Density and mean nearest-neighbour distance of crystals of space group P4/mmm

The table below lists 9 crystals of space group P4/mmm with their density and mean nearest-neighbour distance, all calculated with rigid-ion Morse in LAMMPS.

| crystal | density (g/cm³) | mean nearest-neighbour distance (Å) |
|---|---|---|
| BaSr2Zr3O9 | 5.570 | 2.255 |
| Ca2ZrSnO6 | 4.748 | 2.189 |
| Zr3TiO8 | 5.764 | 2.187 |
| Ba2TiSnO6 | 6.650 | 2.173 |
| Sr2TiSnO6 | 5.701 | 2.137 |
| Ca2ZrTiO6 | 4.077 | 2.114 |
| Ca2TiSnO6 | 4.670 | 2.098 |
| Mg2TiSnO6 | 4.326 | 2.074 |
| BaZrFe2O6 | 6.282 | 2.070 |

Ba2TiSnO6 has the highest density in the table at 6.650 g/cm³, and Ca2ZrTiO6 the lowest density at 4.077 g/cm³. Sorting by density does not put the mean nearest-neighbour distance in any recognizable order. Split the table into the 3 crystals that contain barium and the others: the mean density is 6.167 g/cm³ for the first group and 4.881 g/cm³ for the second.